# Table: density and lattice parameter a, crystals of space group P2_13 that contain germanium

Calculated density and lattice parameter a for 10 crystals of space group P2_13 that contain germanium (MACE-MPA-0, MACE 0.3.16). Mean atomic masses were taken from the formulae and are not outputs of the runs.

| crystal | density (g/cm³) | mean atomic mass (u) | a (Å) |
|---|---|---|---|
| RuGe | 9.86 | 86.8 | 4.89 |
| CrGe | 7.52 | 62.3 | 4.79 |
| MoGe | 8.94 | 84.3 | 5.00 |
| PdGe | 9.29 | 89.5 | 5.04 |
| CoGe | 8.81 | 65.8 | 4.63 |
| MnGe | 7.88 | 63.8 | 4.76 |
| FeGe | 8.36 | 64.2 | 4.67 |
| PtGe | 13.40 | 133.9 | 5.10 |
| WGe | 13.67 | 128.2 | 4.99 |
| RhGe | 9.69 | 87.8 | 4.94 |

The mean atomic mass broadly follows the lattice parameter a: a larger lattice parameter a usually comes with a higher mean atomic mass. Against the trend, CrGe has a mean atomic mass of 62.3 u, lower than the 65.8 u of CoGe, even though its lattice parameter a of 4.79 Å is larger than the 4.63 Å of CoGe. The lattice parameter a shows no steady trend as one element is swapped for the next down its group (CrGe 4.79 Å, MoGe 5.00 Å, WGe 4.99 Å). Of all entries, PtGe shows the largest lattice parameter a (5.10 Å) and CoGe the smallest (4.63 Å).